We calculated the minimum direct gaps of 9 crystals of three elements with r2SCAN+D3(BJ) in VASP. The table reports the results. The calculations start from structures relaxed with another method, PBEsol. Unlike the other columns, the mean atomic mass requires no calculation beyond the formula.

| crystal | structure | minimum direct gap (eV) | mean atomic mass (u) |
|---|---|---|---|
| Mg5ZnO6 | P-3m1 | 4.25 | 23.6 |
| Ga4As3P | Pm | 1.16 | 66.8 |
| CaSnO3 | R-3 | 4.04 | 41.4 |
| Cd6TeSe5 | R3 | 1.09 | 99.7 |
| Si5PbC6 | P3m1 | 1.26 | 35.0 |
| InAlSb2 | P-4m2 | 1.04 | 96.3 |
| K5AgTe3 | P-62m | 1.63 | 76.2 |
| Ba2SnO4 | I4/mmm | 3.70 | 65.3 |
| AlIn2N3 | Cmc2_1 | 1.39 | 49.8 |

Where the mean atomic mass is higher, the minimum direct gap is usually smaller. Ba2SnO4 and Si5PbC6 form an exception. The mean atomic mass of Ba2SnO4 (65.3 u) is higher than that of Si5PbC6 (35.0 u). Even so, the minimum direct gap of Ba2SnO4 (3.70 eV) is larger than that of Si5PbC6 (1.26 eV).